Computed net spin moment per atom, degree of spin polarisation near the Fermi level and density for crystals of two elements

In the following table, 6 crystals of two elements are compared by their net spin moment per atom, degree of spin polarisation near the Fermi level and density, as calculated with PBEsol in GPAW 26.7.0.

```
crystal            net moment per atom (μB)  degree of spin polarisation (%)  density (g/cm³)
CrP (zinc blende)                      1.12                            17.48              3.9
VPt (CsCl type)                        0.94                            43.07             13.9
CoAg (NiAs type)                       0.88                            73.14             10.0
CoSi (P4/mmm)                          0.22                             8.90              6.9
NiCl3 (R-3c)                           0.20                             4.41              3.7
Mn3Al (Pm-3n)                          0.13                            17.41              7.1
```

Values of the density extend from 13.9 g/cm³ in the case of VPt to 3.7 g/cm³ in the case of NiCl3. In most cases, a crystal with a higher density than another also has the higher degree of spin polarisation near the Fermi level of the two. Compared with CoAg, VPt has a higher density (13.9 g/cm³ versus 10.0 g/cm³) but a lower degree of spin polarisation near the Fermi level (43.07 % versus 73.14 %), contrary to the general pattern.